For 12 crystals that contain oxygen, the table gives band gap and effective electron mass. The values come from PBE calculations that I run in GPAW. I relaxed the crystal structures beforehand with PBEsol, a different method from the one behind these values. Unlike the other columns, the mean atomic mass follows directly from the formula.

```
crystal	structure	band gap (eV)	electron mass (mₑ)	mean atomic mass (u)
K3TaNb2O9	Cm	2.049	0.500	42
MgZn4CdO6	P3	0.926	0.170	41
K2TeO3	P-3	3.525	1.166	42
Zr2HfO6	C2	4.621	0.730	51
BaCaHf2O6	Amm2	3.836	0.630	63
InHO2	Pmn2_1	2.141	0.244	37
Lu2AlGaO6	C2/m	3.572	0.385	54
Na2NbBiO6	R3	1.240	0.493	44
MgAs2O6	P4_2/mnm	0.738	0.274	30
PbZrO3	P4mm	2.183	0.331	69
BaCa2Ti3O9	Cmmm	1.871	0.568	34
AlIn3O6	Cm	1.200	0.198	47
```

Of all the crystals here, Zr2HfO6 comes out with the largest band gap (4.621 eV), while MgAs2O6 has the smallest (0.738 eV). I see a tendency for the band gap to be larger in crystals whose effective electron mass is larger. Na2NbBiO6 and InHO2 go against this: Na2NbBiO6 has the larger effective electron mass (0.493 mₑ against 0.244 mₑ), yet its band gap is smaller, 1.240 eV against 2.141 eV.